## Maximum gap near the Fermi level and outward shift of the neighbours across tellurium vacancies

For 12 tellurium vacancies, maximum gap near the Fermi level and outward shift of the neighbours were calculated with PBE in VASP 6.6.1 and are tabulated below.

| crystal | crystal structure | defect | max. gap near the Fermi level (eV) | mean outward shift of neighbours (Å) |
|---|---|---|---|---|
| Bi2Sb2Te3Se3 | – | Te vacancy (next to 3 Sb), sheet, cell of 19 atoms | 0.47 | -0.06 |
| GeSb2Te2Se2 | – | Te vacancy (3-fold site), sheet, cell of 27 atoms | 0.48 | -0.13 |
| TeSe2 | P4_32_12 | Te vacancy, cell of 23 atoms | 0.58 | -0.13 |
| Cd4TeSe3 | P3m1 | Te vacancy, cell of 31 atoms | 0.61 | -0.27 |
| HgZnTe2 | P-4m2 | Te vacancy, cell of 31 atoms | 0.69 | -0.10 |
| Cd8Te6SeS | Pmm2 | Te vacancy (site 1 of 3), cell of 31 atoms | 0.70 | -0.12 |
| Bi2Te2S | – | Te vacancy, sheet, cell of 34 atoms | 0.78 | -0.15 |
| HfTeSe | – | Te vacancy, sheet, cell of 35 atoms | 0.81 | 0.42 |
| ZnCdTe2 | P3m1 | Te vacancy (next to 1 Cd and 3 Zn), cell of 35 atoms | 0.89 | -0.05 |
| MgZnTe2 | P3m1 | Te vacancy (next to 4 Zn), cell of 31 atoms | 1.01 | -0.05 |
| TeO2 | P4_32_12 | Te vacancy, cell of 23 atoms | 1.27 | 0.69 |
| KLiTe | P4/nmm | Te vacancy, −1% biaxial strain in the (001) plane, cell of 23 atoms | 1.28 | -0.01 |

- Maximum gap near the Fermi level and outward shift of the neighbours tend to increase together across the table.
- Compared with the Te vacancy in Bi2Sb2Te3Se3, the Te vacancy in Bi2Te2S has a larger maximum gap near the Fermi level, 0.78 eV against 0.47 eV, but a smaller outward shift of the neighbours, -0.15 Å against -0.06 Å.
- The mean maximum gap near the Fermi level is 0.61 eV for the 6 crystals that contain selenium and 0.99 eV for all others.
- The Te vacancy in TeO2 and the Te vacancy in KLiTe have nearly the same maximum gap near the Fermi level (1.27 eV and 1.28 eV) but clearly different outward shifts of the neighbours (0.69 Å and -0.01 Å).
- Among these crystals, the Te vacancy in KLiTe shows the largest maximum gap near the Fermi level and the Te vacancy in Bi2Sb2Te3Se3 the smallest, with 1.28 eV and 0.47 eV.